Electron affinity, band gap and ionisation energy of films with (100) faces

Listed are 15 films with (100) faces. For each, electron affinity, band gap and ionisation energy were calculated with PBE0@PBE, using GPAW. Structure relaxation was carried out with PBE prior to the calculations reported here.

| crystal | crystal structure | film | electron affinity (eV) | band gap (eV) | ionisation energy (eV) |
|---|---|---|---|---|---|
| Li2CN2(100) | I4/mmm | 5.6 Å | 1.0 | 5.10 | 6.075 |
| Cs3Na6B3Se2O7(100) | – | 9 Å, Se at the surface | 1.2 | 3.44 | 4.600 |
| HfO2(100) | Pca2_1 | 7.9 Å | 2.1 | 6.62 | 8.709 |
| ZrO2(100) | Pca2_1 | 10.6 Å | 2.3 | 6.39 | 8.701 |
| YTeF(100) | P4/nmm | 10.1 Å | 2.7 | 2.45 | 5.111 |
| Cs2Se3(100) | Cmc2_1 | 12.2 Å | 3.0 | 2.47 | 5.424 |
| SiO2(100) | rutile | 12.7 Å | 3.1 | 7.28 | 10.347 |
| AlB2N3(100) | I-4m2 | 6.8 Å | 3.3 | 3.57 | 6.846 |
| NbAlO4(100) | C2/m | 17.5 Å | 3.4 | 5.89 | 9.277 |
| LaNbSi2O8(100) | I-4m2 | 10.4 Å | 3.5 | 5.00 | 8.497 |
| Cd3TeSeS(100) | Imm2 | 6.6 Å | 3.6 | 2.64 | 6.275 |
| Ge4Se5S3(100) | C2 | 15.3 Å | 3.8 | 2.99 | 6.761 |
| NaAuO2(100) | C2/m | 11.9 Å | 3.9 | 3.36 | 7.229 |
| Ga3In2P5(100) | Imm2 | 6.0 Å | 4.2 | 1.90 | 6.109 |
| GaIn2N3(100) | Cmc2_1 | 5.2 Å | 4.3 | 1.80 | 6.116 |

The data show a general tendency for band gap to increase as ionisation energy increases. One exception: ionisation energy is 6.116 eV for GaIn2N3(100) and 4.600 eV for Cs3Na6B3Se2O7(100), while band gap is 1.80 eV for GaIn2N3(100) and 3.44 eV for Cs3Na6B3Se2O7(100), so the band gap of GaIn2N3(100) is smaller despite its higher ionisation energy. The largest value of ionisation energy belongs to SiO2(100) (10.347 eV), the smallest to Cs3Na6B3Se2O7(100) (4.600 eV).